The table below lists the shear modulus and volume per atom of 6 crystals of space group P2_1/m, which I calculated with SevenNet-l3i5+D3(BJ) in SevenNet 0.13.0.

```
crystal   shear modulus (GPa)  volume per atom (Å³)
Mg2ZnO3                  88.6                  9.53
Mg2CdO3                  77.1                 10.67
MgZnCdO3                 57.3                 10.84
Mg2Ga2O5                 47.2                 12.02
RbY2AgF8                 22.3                 16.12
AgCNO                     8.7                 14.35
```

In general, the volume per atom is smaller where the shear modulus is higher, though not in every case. The tendency does not hold for RbY2AgF8 and AgCNO. The shear modulus of RbY2AgF8 is higher (22.3 GPa, against 8.7 GPa for AgCNO). Its volume per atom is larger (16.12 Å³, against 14.35 Å³). I obtain the highest shear modulus for Mg2ZnO3, with 88.6 GPa, and the lowest for AgCNO, with 8.7 GPa.